Calculations with LDA in SIESTA provide the Poisson's ratio, elastic constant C33 and transverse speed of sound of the 10 crystals of space group P4/mmm that contain oxygen compiled below.

| crystal | Poisson's ratio | C33 (GPa) | transverse speed of sound (km/s) |
|---|---|---|---|
| InAgO | 0.46 | 189.3 | 0.973 |
| ZnCdSn2O4 | 0.37 | 219.0 | 2.363 |
| ScTaPb2O6 | 0.29 | 338.3 | 3.106 |
| Sr2TiIrO6 | 0.29 | 390.6 | 3.781 |
| BaSrNb2O6 | 0.28 | 416.2 | 4.006 |
| Mg2ZnCdO4 | 0.28 | 298.0 | 3.965 |
| SrAgO2 | 0.28 | 154.8 | 3.067 |
| Sr2TiNbO6 | 0.26 | 404.7 | 4.511 |
| Ba2TaPO6 | 0.25 | 190.2 | 3.583 |
| Ba2ZrSnO6 | 0.24 | 333.0 | 3.932 |

A higher transverse speed of sound generally goes with a higher elastic constant C33 in this set. Comparing Mg2ZnCdO4 with ScTaPb2O6 gives a counterexample. The transverse speed of sound of Mg2ZnCdO4 (3.965 km/s) exceeds that of ScTaPb2O6 (3.106 km/s), while the elastic constant C33 of Mg2ZnCdO4 (298.0 GPa) is lower than that of ScTaPb2O6 (338.3 GPa). For BaSrNb2O6 and Mg2ZnCdO4, the transverse speed of sound is almost the same (4.006 km/s versus 3.965 km/s), whereas the elastic constant C33 differs distinctly (416.2 GPa versus 298.0 GPa).